Elastic constant C12, net spin moment per atom and degree of spin polarisation near the Fermi level of crystals of space group Fm-3m

This table covers 7 crystals of space group Fm-3m. For each, it gives the elastic constant C12, net spin moment per atom and degree of spin polarisation near the Fermi level, calculated with r2SCAN in the unnamed code.

| crystal | C12 (GPa) | net moment per atom (μB) | degree of spin polarisation (%) |
|---|---|---|---|
| Sr2FeBiO6 | 96.2 | 0.496 | 51.9 |
| Sr2MgReO6 | 101.3 | 0.100 | 99.4 |
| MnFePd6 | 148.6 | 1.181 | 42.9 |
| Ni7Pd | 155.5 | 0.702 | 78.0 |
| MnFeNi6 | 159.1 | 1.366 | 37.8 |
| Ni7Cu | 173.8 | 0.579 | 75.6 |
| MnFeCo6 | 175.1 | 2.114 | 59.0 |

In most cases, a larger net spin moment per atom goes with a higher elastic constant C12. MnFePd6 and Ni7Cu go against this trend. The net spin moment per atom of MnFePd6 is larger (1.181 μB against 0.579 μB). Yet its elastic constant C12 is lower: 148.6 GPa against 173.8 GPa. The elastic constant C12 is highest for MnFeCo6, at 175.1 GPa, and lowest for Sr2FeBiO6, at 96.2 GPa.